This table holds calculated minimum optical phonon frequency and Debye temperature for 15 crystals that contain silicon. The method was SevenNet-0, and the program was SevenNet. The mean atomic mass column follows directly from each formula.

| crystal | structure | min. optical phonon at Γ (cm⁻¹) | elastic Debye temperature (K) | mean atomic mass (u) |
|---|---|---|---|---|
| MgZnSi2O6 | R3 | 146 | 709.9 | 24 |
| BeFeCoSi | F-43m | 120 | 479.1 | 38 |
| NbWSi4 | Cmmm | 91 | 395.6 | 65 |
| LaNi2SiGe | I4mm | 75 | 295.6 | 71 |
| HfCoNiSi2 | I-4m2 | 100 | 318.7 | 70 |
| Zr2HfWSi4 | Pm | 89 | 327.3 | 82 |
| Zn2SiSnO6 | P2_1/c | 28 | 599.5 | 37 |
| Ni6Si2Ge | P-62m | 107 | 351.8 | 53 |
| HfZn4SiO8 | I-4 | 77 | 326.9 | 43 |
| MnSiO3 | R-3 | 140 | 612.0 | 26 |
| ZrTaSiC | R3m | 129 | 377.6 | 78 |
| CoRuSiGe | P4mm | 55 | 223.6 | 65 |
| Zr2SiN4 | Cc | 93 | 526.2 | 38 |
| NiIrSi2 | Pmm2 | 110 | 343.8 | 77 |
| SiGeSnO6 | Cc | 84 | 458.6 | 35 |

A higher Debye temperature tends to go with a lower mean atomic mass, with some exceptions. ZrTaSiC and CoRuSiGe go against this tendency. The Debye temperature of ZrTaSiC is 377.6 K and that of CoRuSiGe is 223.6 K, but the mean atomic mass of ZrTaSiC, 78 u, is higher than that of CoRuSiGe, 65 u.